### Poisson's ratio, lattice parameter a and bulk modulus of crystals of space group I-42m that contain tellurium

The table below lists the Poisson's ratio, lattice parameter a and bulk modulus of 12 crystals of space group I-42m that contain tellurium, as calculated with PBEsol in GPAW.

```
crystal     Poisson's ratio  a (Å)  bulk modulus (GPa)
Cs2HgSnTe4           0.2997   9.01                16.4
K2AlInTe4            0.2454   8.51                20.3
Na2CdSnTe4           0.3718   8.20                23.6
NaAlCd2Te4           0.3696   6.70                34.3
LiAlCd2Te4           0.3306   6.42                35.3
In4GeBi2Te           0.3126   6.52                39.2
ZnCdHg2Te4           0.3415   6.39                43.4
AlCd2AgTe4           0.3446   6.37                45.9
AlAgHg2Te4           0.3459   6.39                45.9
AlCd2AuTe4           0.3455   6.33                48.9
AlCd2CuTe4           0.3309   6.20                49.1
Cd4TeSeS2            0.3657   6.05                54.0
```

As a rule, the crystals with the larger lattice parameter a are those with the lower bulk modulus. In4GeBi2Te and LiAlCd2Te4 run against this tendency. Although In4GeBi2Te has the larger lattice parameter a (6.52 Å, compared with 6.42 Å for LiAlCd2Te4), its bulk modulus of 39.2 GPa is higher than the 35.3 GPa of LiAlCd2Te4. The 8 crystals that contain cadmium have a mean bulk modulus of 41.8 GPa, the others one of 30.4 GPa. Along AlCd2CuTe4 49.1 GPa, AlCd2AgTe4 45.9 GPa, AlCd2AuTe4 48.9 GPa, where only one element moves down its group, the bulk modulus does not follow a single direction.